Ionisation energy, minimum direct gap and electron affinity were calculated for 12 films that contain oxygen with HSEsol in the unnamed plane-wave code and are collected below. Geometry from a prior relaxation with PBEsol.

| crystal | crystal structure | film | ionisation energy (eV) | minimum direct gap (eV) | electron affinity (eV) |
|---|---|---|---|---|---|
| MgO(001) | rock salt | 12.6 Å | 6.21 | 5.08 | 1.13 |
| CuScO2(11-20) | P6_3/mmc | 8.0 Å | 4.85 | 3.42 | 1.44 |
| Mg3ZnO4(110) | P4/mmm | 6.3 Å | 5.75 | 4.58 | 1.85 |
| HfTiO4(001) | P-42_1m | 18.5 Å | 6.01 | 4.03 | 1.98 |
| ScZnAlO4(11-20) | R3m | 8.0 Å | 6.95 | 4.82 | 2.23 |
| ZrTiPb2O6(010) | Amm2 | 12.0 Å | 6.24 | 3.43 | 2.81 |
| MgZn3O4(11-20) | R3m | 4.8 Å | 6.73 | 3.40 | 3.34 |
| VTlO3(010) | Pbcm | 21.9 Å | 7.77 | 3.84 | 3.93 |
| InAgO2(11-20) | R-3m | 9.8 Å | 5.85 | 1.66 | 4.19 |
| SnSiO4(100) | I-4 | 5.3 Å | 8.98 | 4.37 | 4.72 |
| Ti3Se2O4(001) | – | 7 Å, Se at the surface | 6.76 | 1.42 | 5.34 |
| WTeO6(10-10) | R-3 | 7.3 Å | 9.09 | 2.44 | 6.65 |

Where the minimum direct gap is larger, the electron affinity is mostly smaller. Exception: SnSiO4(100) has the larger minimum direct gap (4.37 eV vs 3.42 eV for CuScO2(11-20)), but its electron affinity is larger (4.72 eV vs 1.44 eV).